### Nitrogen-doped crystals: computed distance to the site's neighbours and change in volume per atom

The following distance to the site's neighbours and change in volume per atom of 9 nitrogen-doped crystals were calculated with the unnamed code at the r2SCAN+D3(BJ) level.

```
crystal    crystal structure                     defect  mean distance to neighbours (Å)  change in volume (%)
HfS2               CdI2 type  N-doped, cell of 27 atoms                             2.04                -2.720
Zr3Se4S2               P-3m1  N-doped, cell of 36 atoms                             2.08                -2.018
HfSnSe2S2               P3m1  N-doped, cell of 24 atoms                             2.06                -1.881
NbSnSeS3                  Cm  N-doped, cell of 36 atoms                             1.83                -1.633
SnO                   P4/nmm  N-doped, cell of 32 atoms                             2.15                -1.583
WMoSe2S2                  Pm  N-doped, cell of 24 atoms                             2.00                -1.054
TaS2                     R3m  N-doped, cell of 24 atoms                             2.01                -0.597
NbS2               CdI2 type  N-doped, cell of 27 atoms                             2.00                 0.071
ZrO2                  rutile  N-doped, cell of 24 atoms                             2.17                 0.922
```

The distance to the site's neighbours ranges from 1.83 Å for N-doped NbSnSeS3 to 2.17 Å for N-doped ZrO2. The table gives no sign of a systematic relation between change in volume per atom and distance to the site's neighbours.